### Results for crystals that contain sodium: minimum optical phonon frequency and shear modulus

Here we summarize PET-OMat-S calculations in UPET of the minimum optical phonon frequency and shear modulus for 15 crystals that contain sodium.

\begin{tabular}{lrrr}
\hline
crystal & structure & min. optical phonon at Γ (cm⁻¹) & shear modulus (GPa) \\
\hline
NaLiS2 & C2/m & 69 & 16.4 \\
NaCr2AgF8 & Immm & 80 & 20.4 \\
Na5YSe2S2 & P2\_1 & 40 & 8.9 \\
Na2HfCoO4 & C2/m & 115 & 60.4 \\
NaHgCl2 & P4/mmm & 53 & 4.9 \\
NaBiP2Se6 & P2\_1 & 26 & 8.8 \\
Na6SeC & R-3m & -40 & 4.5 \\
BaNa2IN & P4/mmm & 47 & 19.0 \\
NaLaCu10 & P6/mmm & 68 & 36.7 \\
Na2FeCoAs2 & P-4m2 & 129 & 28.5 \\
Na2InTl & F-43m & 63 & 6.5 \\
Na2CdSnSe4 & C2/m & 59 & 18.8 \\
NaAsSe2 & R-3m & 62 & 23.5 \\
NaScZn4As4 & P2/m & 59 & 34.2 \\
NaCoF4 & Cmmm & 91 & 24.5 \\
\hline
\end{tabular}

The minimum optical phonon frequency is highest for Na2FeCoAs2, with 129 cm⁻¹, and lowest for Na6SeC, with -40 cm⁻¹. If you sort the crystals by shear modulus, the minimum optical phonon frequency mostly increases along with it, though a few crystals break the pattern. Compare BaNa2IN and Na2InTl. The shear modulus is higher for BaNa2IN (19.0 GPa against 6.5 GPa), but the minimum optical phonon frequency of BaNa2IN is lower (47 cm⁻¹ against 63 cm⁻¹), contrary to the trend. The mean minimum optical phonon frequency is 112 cm⁻¹ for the 3 crystals that contain cobalt and 49 cm⁻¹ for all others. A word on reading the phonon table: frequencies are imaginary wherever a negative number is shown, and that tells us the structure is unstable in this form.